Table of defect formation energy, maximum shift of a host atom and outward shift of the neighbours, point defects in crystals that contain copper

Listed: defect formation energy, maximum shift of a host atom and outward shift of the neighbours of 15 point defects in crystals that contain copper. All values were calculated with PET-OMat-S in UPET 0.3.1.

```
crystal	crystal structure	defect	defect formation energy (eV)	max. shift of a host atom (Å)	mean outward shift of neighbours (Å)
CuI	zinc blende	Cu vacancy, cell of 31 atoms	-0.604	0.06	-0.036
Al7Cu	Cmmm	Cu-on-Al antisite (next to 12 Al), cell of 32 atoms	-0.118	0.06	-0.040
CoNiCu	I4mm	Ni-on-Co antisite, cell of 27 atoms	-0.074	0.03	0.006
CuPt	R-3m	Cu-on-Pt antisite, cell of 32 atoms	0.012	0.03	-0.026
Y2CuAuSb4	P-4m2	Au-on-Sb antisite (site 3 of 3), cell of 32 atoms	0.363	0.17	-0.158
Al2Cu	CdI2 type	Cu vacancy, cell of 26 atoms	0.548	0.06	-0.006
GaCu3	P6_3/mmc	Cu-on-Ga antisite, cell of 24 atoms	0.548	0.02	-0.015
Cu7AgO4	C2/m	Ag-on-Cu antisite (site 4 of 4), cell of 36 atoms	0.589	0.24	0.242
NiCuSb2	P-3m1	Cu-on-Ni antisite, cell of 36 atoms	0.825	0.07	0.043
Hf2Cu	I4/mmm	Cu-on-Hf antisite, −1% biaxial strain in the (001) plane, cell of 27 atoms	0.895	0.07	-0.034
MgCuBi	half-Heusler	Mg vacancy, cell of 23 atoms	0.919	0.07	0.026
Cu2SiTe3	Imm2	Si-on-Te antisite (next to 2 Cu and 2 Si), cell of 30 atoms	1.002	0.27	-0.248
SrCaCu2P2	P-3m1	Ca-on-Cu antisite, cell of 24 atoms	1.458	0.31	0.118
Ti2AlCu	Cmmm	Cu vacancy, cell of 31 atoms	1.707	0.12	0.009
CuRh2Se4	spinel	Rh-on-Se antisite, cell of 28 atoms	2.900	0.10	0.031
```

The defect formation energy and the maximum shift of a host atom tend to increase together. Against the tendency, the maximum shift of a host atom of the Cu-on-Ga antisite in GaCu3 is smaller than that of the Cu vacancy in CuI (0.02 Å against 0.06 Å), although the Cu-on-Ga antisite in GaCu3 has the higher defect formation energy (0.548 eV against -0.604 eV). An exception is also observed between the Cu-on-Ni antisite in NiCuSb2 and the Au-on-Sb antisite in Y2CuAuSb4. With defect formation energy values of 0.825 eV and 0.363 eV, the higher defect formation energy belongs to the Cu-on-Ni antisite in NiCuSb2. However, the maximum shift of a host atom of the Cu-on-Ni antisite in NiCuSb2 (0.07 Å) is smaller than that of the Au-on-Sb antisite in Y2CuAuSb4 (0.17 Å). Of all entries, the defect formation energy is highest for the Rh-on-Se antisite in CuRh2Se4, at 2.900 eV, and lowest for the Cu vacancy in CuI, at -0.604 eV.